This table contains band gaps of 8 crystals that contain magnesium. The values come from PBEsol calculations run in ABINIT. Relaxation of the structures had been done separately with PBE. Mean atomic masses are derived from the formulas, not from the calculations.

```
crystal            band gap (eV)  mean atomic mass (u)
Mg3N2O8 (P2_1/c)             5.0                  17.6
MgTiO3 (R-3)                 3.5                  24.0
MgZn2O3 (P6_3mc)             1.3                  33.8
MgSnO3 (R-3)                 2.5                  38.2
MgZnNiAu (P4/mmm)            0.0                  86.3
CsRbMg2I6 (P-6m2)            3.0                 102.8
YbMg2Bi2 (P-3m1)             0.0                 127.9
MgPb3 (P-6m2)                0.0                 161.5
```

- Band gap and mean atomic mass tend to move in opposite directions here. Crystals with a larger band gap mostly show a lower mean atomic mass.
- CsRbMg2I6 and MgZn2O3 do not follow this tendency. CsRbMg2I6 has the larger band gap (3.0 eV against 1.3 eV), but its mean atomic mass is higher (102.8 u against 33.8 u).
- Separating the 4 crystals that contain oxygen from the others gives mean band gaps of 3.1 eV and 0.8 eV, respectively.